# Point defects in crystals that contain gold compared by maximum shift of a host atom, defect formation energy and outward shift of the neighbours

The table lists the maximum shift of a host atom, defect formation energy and outward shift of the neighbours of 11 point defects in crystals that contain gold, calculated with PBEsol in GPAW 26.7.0.

| crystal | crystal structure | defect | max. shift of a host atom (Å) | defect formation energy (eV) | mean outward shift of neighbours (Å) |
|---|---|---|---|---|---|
| Li4GaAu2As | R3m | Ga vacancy, cell of 31 atoms | 0.46 | 1.54 | -0.142 |
| YAu | CsCl type | Y vacancy, cell of 31 atoms | 0.20 | 0.39 | 0.184 |
| Ga2Au | antifluorite | Au vacancy, cell of 23 atoms | 0.19 | 0.83 | -0.193 |
| Ca2AuAs | Immm | Au-on-Ca antisite, −3% biaxial strain in the (110) plane, cell of 32 atoms | 0.18 | 2.14 | -0.070 |
| Al2Au | I4/mcm | Al-on-Au antisite, cell of 24 atoms | 0.17 | 0.98 | 0.014 |
| Cu3AuSn2Bi2 | P3m1 | Sn-on-Au antisite, cell of 32 atoms | 0.15 | 0.75 | 0.097 |
| YAuSn | half-Heusler | Sn-on-Au antisite, cell of 24 atoms | 0.12 | 2.95 | 0.112 |
| LuInAu2 | Heusler | In vacancy, cell of 31 atoms | 0.12 | 1.86 | -0.120 |
| CdAu | R-3m | Cd vacancy, cell of 31 atoms | 0.10 | 0.37 | -0.063 |
| GaInAu | half-Heusler | In vacancy, cell of 23 atoms | 0.10 | 1.28 | -0.098 |
| Ba2AuPtAs2 | P-6m2 | Au vacancy, cell of 23 atoms | 0.05 | 1.26 | -0.031 |

The data give no clear link between the outward shift of the neighbours and the defect formation energy. All defects here carry no charge, and their energies assume that atoms are exchanged with the pure elements.